Calculations with r2SCAN, carried out in VASP, give the mean nearest-neighbour distance and formation energy of the 10 crystals of space group I4mm listed below.

| crystal | mean nearest-neighbour distance (Å) | formation energy (eV/atom) |
|---|---|---|
| VW2Si3Ge3 | 2.59 | -0.117 |
| TaW2Si3Ge3 | 2.65 | -0.120 |
| NbW2Si3Ge3 | 2.65 | -0.151 |
| Pd4SiGe3 | 2.52 | -0.372 |
| SrPtSn3 | 2.82 | -0.652 |
| Sc4In2BN7 | 2.00 | -0.977 |
| Ti3NbMoN5 | 2.12 | -1.460 |
| CrW3O12 | 1.78 | -2.022 |
| Cs2SiCl5F | 2.41 | -2.060 |
| RbKNb2O6 | 2.10 | -2.784 |

In most cases, a crystal with a larger mean nearest-neighbour distance also has a higher formation energy. An exception to the tendency is found in SrPtSn3 and VW2Si3Ge3, where the mean nearest-neighbour distance is larger for SrPtSn3 (2.82 Å versus 2.59 Å) while the formation energy of SrPtSn3 is lower (-0.652 eV/atom versus -0.117 eV/atom). At one end of the range lies VW2Si3Ge3, with a formation energy of -0.117 eV/atom. At the other lies RbKNb2O6, with -2.784 eV/atom.

Whether all of these crystals can actually be made is not shown by calculations of this kind, and some of them exist only on paper.